Computed formation energy, volume per atom and density for crystals that contain tungsten

The following table gives calculated formation energy, volume per atom and density for 15 crystals that contain tungsten. The calculations used PBE and were carried out in Quantum ESPRESSO. The mean atomic mass is listed for reference only. It is taken from the formula and was not calculated.

| crystal | structure | mean atomic mass (u) | formation energy (eV/atom) | volume per atom (Å³) | density (g/cm³) |
|---|---|---|---|---|---|
| Rb2WI6 | Fm-3m | 124 | -0.80 | 42.6 | 4.8 |
| TiWO5 | Pmn2_1 | 45 | -2.45 | 13.5 | 5.5 |
| RbWAs2F | P4/mmm | 88 | -0.44 | 22.1 | 6.6 |
| Sr2CuWO6 | Fm-3m | 52 | -2.20 | 12.8 | 6.7 |
| WMoSi4 | Cmmm | 65 | -0.42 | 13.6 | 8.0 |
| W2SiGeO8 | Pm | 50 | -1.92 | 10.1 | 8.2 |
| VW4Si10 | I4/mmm | 71 | -0.36 | 13.5 | 8.8 |
| TiWCN | P3 | 64 | -0.57 | 10.9 | 9.8 |
| WP | WC type | 107 | -0.41 | 14.7 | 12.2 |
| Ta3WC4 | C2/c | 97 | -0.44 | 11.0 | 14.6 |
| PdW | P4/mmm | 145 | 0.11 | 15.4 | 15.6 |
| Ta7W | Im-3m | 181 | -0.01 | 17.9 | 16.8 |
| Ta5W3 | Im-3m | 182 | -0.06 | 17.3 | 17.5 |
| W6Mo | R-3 | 171 | 0.00 | 16.1 | 17.7 |
| TaW4 | R-3m | 183 | -0.08 | 16.4 | 18.5 |

Of the crystals listed, Rb2WI6 has the largest volume per atom (42.6 Å³) and W2SiGeO8 has the smallest volume per atom (10.1 Å³). In most rows, a larger volume per atom is paired with a higher mean atomic mass. Treat this as a tendency, not a rule. A counterexample: Rb2WI6 (volume per atom 42.6 Å³, mean atomic mass 124 u) and TaW4 (volume per atom 16.4 Å³, mean atomic mass 183 u). The volume per atom of Rb2WI6 is larger, yet its mean atomic mass is lower.